This table summarizes layer spacing, band gap and work function of 9 sheets that contain tungsten, as computed at the PBE+D3(BJ) level with VASP.

| crystal | form | layer spacing (Å) | band gap (eV) | work function (eV) |
|---|---|---|---|---|
| NbWS4 | 2 layers | 5.92 | 0.0 | 5.89 |
| WMo3Te7Se | 2 layers | 13.29 | 0.0 | 4.36 |
| TaWSeS3 | 2 layers | 6.22 | 0.0 | 5.78 |
| ReWSe4 | 2 layers | 6.48 | 0.0 | 4.09 |
| WTeC | 2 layers | 8.37 | 0.0 | 4.28 |
| TiWSe2S2 | 2 layers | 6.08 | 0.0 | 5.75 |
| TaWSe4 | 3 layers | 6.33 | 0.0 | 5.34 |
| Ta2WS6 | 2 layers | 5.95 | 0.0 | 5.90 |
| TaWTe4 | 2 layers | 6.75 | 0.0 | 4.88 |

Crystals with a larger layer spacing tend to have a smaller work function. This does not hold for WMo3Te7Se and ReWSe4: WMo3Te7Se has the larger layer spacing (13.29 Å against 6.48 Å), but its work function is larger (4.36 eV against 4.09 eV). With 13.29 Å, the layer spacing of WMo3Te7Se is the largest in the set. At the other end, NbWS4 has 5.92 Å.